For each of 10 crystals that contain cobalt, the table gives the volume per atom, density and formation energy as calculated with MACE-MPA-0 in MACE.

```
crystal      structure  volume per atom (Å³)  density (g/cm³)  formation energy (eV/atom)
CoCu2Se3         P-6m2                 19.76             5.92                       −0.05
CoAs         NiAs type                 13.86             8.02                       −0.26
Al2CoRh           Imm2                 12.64             7.09                       −0.83
Co2NiPd         P2_1/m                 12.25             9.59                        0.06
CoNi2Ru           Cmmm                 11.86             9.71                        0.14
Co2NiRu          P-6m2                 11.83             9.75                        0.13
Fe4CoNi           Amm2                 11.75             8.03                        0.00
FeCo         CsCl type                 11.66             8.17                       −0.06
Co3Ni2Ru          Pmmm                 11.58             9.45                        0.09
Al2CoNi4Si3       Amm2                 11.31             6.34                       −0.49
```

A higher formation energy mostly goes with a higher density in these crystals. The trend does not hold for CoCu2Se3 relative to CoAs: formation energy −0.05 eV/atom against −0.26 eV/atom, density 5.92 g/cm³ against 8.02 g/cm³. The crystal with the higher formation energy thus has the lower density. Of the crystals listed, Co2NiRu has the highest density (9.75 g/cm³) and CoCu2Se3 the lowest (5.92 g/cm³).